## Calculated distance to the site's neighbours and change in volume per atom of point defects in crystals that contain nitrogen

The following table summarises the distance to the site's neighbours and change in volume per atom obtained so far for 16 point defects in crystals that contain nitrogen. Every value comes from a calculation with PBEsol, run in VASP.

```
crystal,crystal structure,defect,mean distance to neighbours (Å),change in volume (%)
Sc5AlN6,P2/m,"Ti-doped, cell of 24 atoms",2.16,-1.761
Sc4InN5,R-3m,6.67% O,2.28,-0.310
AlN,wurtzite,"O-doped, +0.75% biaxial strain in the (0001) plane, cell of 36 atoms",1.95,0.677
Ta2W3C2N3,P3m1,16.7% H,2.14,-0.340
ZrHf3Al2N2,P3m1,25% Ga,3.02,-0.461
Ta3Nb3C2N,P3,16.7% S,2.33,2.849
Si3N4,P6_3/m,8.33% In,2.02,4.793
Si5SnN8,Pm,12.5% O,1.69,1.088
HfTiCN,P4mm,25% Zr,2.24,0.606
ZrHf2TiN4,Pmmm,12.5% C,2.18,1.087
TiVCN,R3m,14.3% O,2.18,0.503
Ga2In3N5,R3m,"Si-doped, cell of 30 atoms",2.45,4.012
Zr3Hf2NbN6,P2/m,"S-doped, cell of 24 atoms",2.46,3.936
Ca3SbN,Pm-3m,"As-doped, cell of 35 atoms",3.36,-0.871
Al5InN6,Cm,"B-doped, cell of 24 atoms",1.70,-3.660
LiCSN,P6_3mc,"Pb-doped, cell of 32 atoms",2.31,6.996
```

Of all the entries, Pb-doped LiCSN shows the largest change in volume per atom, namely 6.996 %, and B-doped Al5InN6 the smallest, namely −3.660 %. Within this set, the distance to the site's neighbours does not follow the change in volume per atom in any recognisable way.